**The maximum shift of a host atom, maximum atomic spin moment and maximum gap near the Fermi level of point defects in crystals that contain bismuth as calculated**

The table below lists 7 point defects in crystals that contain bismuth together with their maximum shift of a host atom, maximum atomic spin moment and maximum gap near the Fermi level, all of which were calculated with r2SCAN in the unnamed plane-wave code.

| crystal | crystal structure | defect | max. shift of a host atom (Å) | max. spin moment of an atom (μB) | max. gap near the Fermi level (eV) |
|---|---|---|---|---|---|
| Ba2TaBiO6 | R-3 | Ta-on-Ba antisite, cell of 40 atoms | 0.9 | 0.08 | 2.108 |
| GeBi2O5 | Cmc2_1 | Bi vacancy, cell of 31 atoms | 0.9 | 0.12 | 2.294 |
| KBi2SbO6 | R3 | K vacancy, cell of 39 atoms | 0.4 | 0.14 | 2.458 |
| KBiS2 | R-3m | Bi vacancy, cell of 27 atoms | 0.2 | 0.16 | 1.992 |
| SiBiTe3 | – | Te-on-Bi antisite, sheet, cell of 30 atoms | 0.0 | 0.40 | 1.146 |
| MoBiF6 | R-3 | Bi vacancy, cell of 31 atoms | 0.3 | 1.98 | 0.822 |
| BiFeO3 | R3c | Fe vacancy, cell of 39 atoms | 0.3 | 3.77 | 0.572 |

Grouping the table in two, the 4 crystals that contain oxygen reach a mean maximum shift of a host atom of 0.6 Å, and the other crystals one of 0.2 Å. The table suggests that the maximum shift of a host atom runs against the maximum atomic spin moment, so that a larger maximum atomic spin moment generally goes along with a smaller maximum shift of a host atom. Compare the Fe vacancy in BiFeO3 with the Te-on-Bi antisite in SiBiTe3: the Fe vacancy in BiFeO3 has the larger maximum atomic spin moment, 3.77 μB against 0.40 μB, while its maximum shift of a host atom of 0.3 Å is larger than the 0.0 Å of the Te-on-Bi antisite in SiBiTe3.